# Crystals that contain indium: mean nearest-neighbour distance, minimum direct gap, effective hole mass and effective electron mass

Below are 7 crystals that contain indium. For each, the table gives mean nearest-neighbour distance, minimum direct gap, effective hole mass and effective electron mass, calculated with r2SCAN in the unnamed code.

| crystal | structure | mean nearest-neighbour distance (Å) | minimum direct gap (eV) | hole mass (mₑ) | electron mass (mₑ) |
|---|---|---|---|---|---|
| GaIn2AsP2 | Cc | 2.447 | 1.0 | 0.2 | 0.067 |
| V2In4O7 | P-3m1 | 1.964 | 0.6 | 0.2 | 0.725 |
| YInAsN | P3m1 | 2.320 | 1.3 | 0.2 | 0.185 |
| Al2InAsP2 | P3m1 | 2.422 | 2.2 | 0.3 | 0.348 |
| AlInB2P4 | Amm2 | 2.145 | 0.7 | 0.3 | 0.507 |
| LiInTe2 | I-42d | 2.779 | 1.9 | 0.4 | 0.247 |
| InAsO4 | Cmmm | 1.875 | 0.8 | 1.5 | 0.199 |

Mean nearest-neighbour distance and minimum direct gap tend to move together. Where the mean nearest-neighbour distance is larger, the minimum direct gap is mostly larger. Not every crystal fits. GaIn2AsP2 has a larger mean nearest-neighbour distance than YInAsN (2.447 Å against 2.320 Å), but a smaller minimum direct gap (1.0 eV against 1.3 eV). At the top of the range is LiInTe2, with the largest mean nearest-neighbour distance: 2.779 Å. At the bottom is InAsO4, with 1.875 Å.